Computed maximum atomic spin moment, band gap and transverse speed of sound for a set of crystals that contain fluorine

We calculated the maximum atomic spin moment, band gap and transverse speed of sound of 9 crystals that contain fluorine at the PBE level with GPAW 26.7.0. The values are listed in the table below.

\begin{tabular}{lrrrr}
\hline
crystal & structure & max. spin moment of an atom (μB) & band gap (eV) & transverse speed of sound (km/s) \\
\hline
MgMnF4 & Cmmm & 4.479 & 2.26 & 3.20 \\
RbNiF3 & cubic perovskite & 1.614 & 1.47 & 2.88 \\
ZrNiF6 & Fm-3m & 1.752 & 1.68 & 3.21 \\
RbVF3 & cubic perovskite & 2.546 & 1.67 & 2.86 \\
KMnF3 & cubic perovskite & 4.399 & 2.37 & 2.84 \\
MnF2 & P4\_2/mnm & 4.441 & 2.11 & 2.64 \\
RbKMn2F6 & Fm-3m & 4.479 & 2.54 & 2.63 \\
RbMnF3 & cubic perovskite & 4.480 & 2.70 & 2.51 \\
NiF2 & P4\_2/mnm & 1.655 & 1.29 & 2.93 \\
\hline
\end{tabular}

In most cases, a crystal whose transverse speed of sound is higher has a band gap that is smaller. MgMnF4 and RbVF3 depart from this trend: MgMnF4 has the higher transverse speed of sound (3.20 km/s against 2.86 km/s), yet its band gap is larger (2.26 eV against 1.67 eV).

It is well established that PBE tends to give band gaps below the measured ones.